## Calculated band gaps for crystals that contain sulfur

In the following table, 10 crystals that contain sulfur are compared by their band gaps. These values come from calculations with PBE in ABINIT 10.8.3. The mean atomic mass in the table is not a result of the calculations. It follows directly from the formula of each crystal.

\begin{tabular}{lrrr}
\hline
crystal & structure & band gap (eV) & mean atomic mass (u) \\
\hline
Hf2S & P6\_3/mmc & 0.0 & 130 \\
HgS & zinc blende & 0.0 & 116 \\
CaOsS3 & Pnma & 0.0 & 65 \\
HfSnS4 & I4\_1/a & 0.2 & 71 \\
Cd2SeS & P3m1 & 0.7 & 84 \\
Tl3SbS4 & I-43m & 1.4 & 108 \\
KAuS5 & Ibam & 1.7 & 57 \\
BaMgTeS & R3m & 1.8 & 80 \\
ZnS & R3m & 2.0 & 49 \\
MgS & rock salt & 2.7 & 28 \\
\hline
\end{tabular}

When the crystals are compared, those with a larger band gap usually show a lower mean atomic mass, though there may be exceptions. An exception is Tl3SbS4: its band gap is larger than that of CaOsS3 (1.4 eV against 0.0 eV), yet its mean atomic mass is higher (108 u against 65 u).